Crystals that contain palladium: formation energy and shear modulus

Take 6 crystals that contain palladium. Their formation energy and shear modulus were worked out with MACE-MPA-0 in MACE 0.3.16, and that is what the table shows.

\begin{tabular}{lrr}
\hline
crystal & formation energy (eV/atom) & shear modulus (GPa) \\
\hline
Pd3Rh5Mo (Imm2) & -0.05 & 101.92 \\
PdPtIr2Si2Ge2 (Pm) & -0.53 & 67.91 \\
PdPtSiGe (P2\_1) & -0.54 & 50.46 \\
Pd2SiGe (Pmn2\_1) & -0.50 & 48.91 \\
NiCuPdSn (Pmn2\_1) & -0.23 & 41.81 \\
NiPd5SiGe2 (Pm) & -0.51 & 34.94 \\
\hline
\end{tabular}

As far as this table goes, the shear modulus and the formation energy have no clear connection. Of all the crystals here, the formation energy is highest for Pd3Rh5Mo (-0.05 eV/atom) and lowest for PdPtSiGe (-0.54 eV/atom).